Table of minimum direct gap and effective electron mass for crystals of three elements

For 13 crystals of three elements I computed the minimum direct gap and effective electron mass using LAK as implemented in VASP 6.6.1. The values are collected below. Before these calculations I relaxed the structures with LDA. The column with mean atomic mass is taken from the formula, not from any calculation.

| crystal | structure | mean atomic mass (u) | minimum direct gap (eV) | electron mass (mₑ) |
|---|---|---|---|---|
| IrSbS | Pmn2_1 | 115.35 | 1.46 | 0.53 |
| Si5GeN8 | Pm | 23.22 | 5.30 | 0.45 |
| Si4SnC5 | R3m | 29.11 | 3.41 | 0.41 |
| K4BrCl3 | Pmmm | 42.83 | 5.80 | 0.38 |
| Lu2CdS4 | spinel | 84.37 | 1.85 | 0.28 |
| Zn5HgS6 | P3m1 | 59.99 | 1.90 | 0.27 |
| AlIn3O6 | R3 | 46.74 | 3.02 | 0.26 |
| In2CdS4 | spinel | 67.18 | 2.72 | 0.18 |
| Zn2TeSe | P3m1 | 84.33 | 1.43 | 0.17 |
| Zn5HgSe6 | P3m1 | 83.44 | 1.32 | 0.15 |
| Ga7InSb8 | P3m1 | 98.56 | 0.31 | 0.13 |
| Zn5HgTe6 | P3m1 | 107.76 | 1.35 | 0.12 |
| Ga4InAs5 | R3m | 76.83 | 1.06 | 0.08 |

- The largest effective electron mass here belongs to IrSbS, at 0.53 mₑ. At the other end is Ga4InAs5, with 0.08 mₑ.
- There is a tendency for the minimum direct gap to be larger in crystals whose effective electron mass is larger, but it does not hold for every pair.
- An exception I find is IrSbS, whose effective electron mass (0.53 mₑ) is larger than that of AlIn3O6 (0.26 mₑ) while its minimum direct gap (1.46 eV) is smaller than that of AlIn3O6 (3.02 eV).